# Table of distance to the site's neighbours, maximum gap near the Fermi level and change in volume per atom for point defects in crystals that contain tellurium

The table below lists distance to the site's neighbours, maximum gap near the Fermi level and change in volume per atom for 7 point defects in crystals that contain tellurium. All values were calculated at the r2SCAN level with VASP 6.6.1.

```json
[
  {"crystal": "Y2TeO2", "crystal structure": "I4/mmm", "defect": "25% Pb", "mean distance to neighbours (Å)": 2.41, "max. gap near the Fermi level (eV)": 1.537, "change in volume (%)": 8.142},
  {"crystal": "Mg2Cd2Te3Se", "crystal structure": "Cm", "defect": "25% In", "mean distance to neighbours (Å)": 2.92, "max. gap near the Fermi level (eV)": 1.010, "change in volume (%)": 2.020},
  {"crystal": "BaTe2", "crystal structure": "I4/mcm", "defect": "25% Cs", "mean distance to neighbours (Å)": 3.82, "max. gap near the Fermi level (eV)": 0.744, "change in volume (%)": 4.182},
  {"crystal": "Cd2TeSe", "crystal structure": "P3m1", "defect": "As-doped, cell of 36 atoms", "mean distance to neighbours (Å)": 2.59, "max. gap near the Fermi level (eV)": 0.743, "change in volume (%)": -0.299},
  {"crystal": "Li3SbTe4", "crystal structure": "P-43m", "defect": "P-doped, cell of 32 atoms", "mean distance to neighbours (Å)": 2.60, "max. gap near the Fermi level (eV)": 0.655, "change in volume (%)": -2.168},
  {"crystal": "SrGa2Te4", "crystal structure": "Cccm", "defect": "16.7% La", "mean distance to neighbours (Å)": 3.41, "max. gap near the Fermi level (eV)": 0.644, "change in volume (%)": -1.027},
  {"crystal": "GaAgTe2", "crystal structure": "I-42d", "defect": "25% Hg", "mean distance to neighbours (Å)": 2.81, "max. gap near the Fermi level (eV)": 0.536, "change in volume (%)": 1.962}
]
```

The largest change in volume per atom in the table belongs to Y2TeO2 with 25% Pb (8.142 %), the smallest to P-doped Li3SbTe4 (−2.168 %). In general, the change in volume per atom is larger where the maximum gap near the Fermi level is larger. The relation is a tendency, not a rule. P-doped Li3SbTe4 and GaAgTe2 with 25% Hg do not follow this tendency. P-doped Li3SbTe4 has the larger maximum gap near the Fermi level (0.655 eV against 0.536 eV), but its change in volume per atom (−2.168 %) is smaller than that of GaAgTe2 with 25% Hg (1.962 %). BaTe2 with 25% Cs and As-doped Cd2TeSe have nearly the same maximum gap near the Fermi level (0.744 eV and 0.743 eV) but clearly different changes in volume per atom (4.182 % and −0.299 %).